The table lists the density and mean nearest-neighbour distance of 12 crystals that contain arsenic, calculated with rev-vdW-DF2 in CP2K. Unlike the other columns, the mean atomic mass was obtained from the formula alone.

```
crystal     structure  density (g/cm³)  mean atomic mass (u)  mean nearest-neighbour distance (Å)
Ga3AlAs4         P3m1              4.7                 66.98                               2.4855
AlAs         wurtzite              3.6                 50.95                               2.4772
AlGa2AsP2      C222_1              3.9                 50.55                               2.4016
Al3SbAsP         P3m1              3.5                 51.43                               2.4686
WAsBr              Pm              8.8                112.89                               2.6044
Ru2BiAsO6          R3              8.0                 58.20                               2.0620
K4ZnAs2          R-3m              2.4                 53.09                               2.9258
YAs         rock salt              5.5                 81.91                               2.9062
RbZn4As3       P4/mmm              5.2                 71.47                               2.6897
As2S3            C2/m              3.8                 49.20                               2.4127
Al2Ga2As3P      P-4m2              4.1                 56.14                               2.4496
AlGa2AsN2      C222_1              5.1                 44.89                               2.0531
```

At 2.9258 Å, K4ZnAs2 showed the largest mean nearest-neighbour distance of the table. AlGa2AsN2 showed the smallest mean nearest-neighbour distance, at 2.0531 Å. As a tendency, the mean atomic mass was higher for crystals with a larger mean nearest-neighbour distance.

One exception was AlAs: its mean nearest-neighbour distance was larger than that of Ru2BiAsO6 (2.4772 Å against 2.0620 Å), yet its mean atomic mass was lower (50.95 u against 58.20 u). Although K4ZnAs2 and YAs were nearly matched in mean nearest-neighbour distance (2.9258 Å against 2.9062 Å), the mean atomic mass came out at 53.09 u for K4ZnAs2 and 81.91 u for YAs.